Calculated elastic constant C33 and elastic constant C12 of crystals of space group R3m

Here are the elastic constant C33 and elastic constant C12 I calculated for 12 crystals of space group R3m, using SevenNet-l3i5+D3(BJ) as implemented in SevenNet 0.13.0. The mean atomic mass is listed only for reference, since it follows from the formula rather than from the calculations.

```
crystal        mean atomic mass (u)  C33 (GPa)  C12 (GPa)
ScZn3GaO6                        37     250.27      163.9
ZrSi4C5                          26     389.97      120.7
YSc2In2N5                        48     321.69      119.1
KNbS3                            46      91.14       48.1
MgZnSe2                          62      85.79       42.1
ZnCdSe2                          84      94.53       41.3
Al4In4Sb4As3P                    82     100.42       40.2
AlSbTeSe2                        87      44.54       37.1
BiSbS3                           85      45.94       33.4
BiSbSe3                         114      41.77       30.3
BiSbTe3                         143      45.37       24.0
Cs2SI3Br3                       102      16.45        9.1
```

The highest elastic constant C12 belongs to ScZn3GaO6 and the lowest elastic constant C12 belongs to Cs2SI3Br3, with values of 163.9 GPa and 9.1 GPa. The elastic constant C12 tends to move opposite to the mean atomic mass, in the sense that crystals whose mean atomic mass is higher mostly have a lower elastic constant C12.

Not every pair fits, though. ScZn3GaO6 has a mean atomic mass of 37 u and ZrSi4C5 one of 26 u, so ScZn3GaO6 is the one with the higher mean atomic mass, and still its elastic constant C12 of 163.9 GPa is higher than the 120.7 GPa of ZrSi4C5. The mean elastic constant C12 is 33.0 GPa for the 5 crystals that contain antimony and 77.8 GPa for all the others. With each step down the group for the one element that changes, the elastic constant C12 decreases, as the series BiSbS3 33.4 GPa, BiSbSe3 30.3 GPa, BiSbTe3 24.0 GPa shows.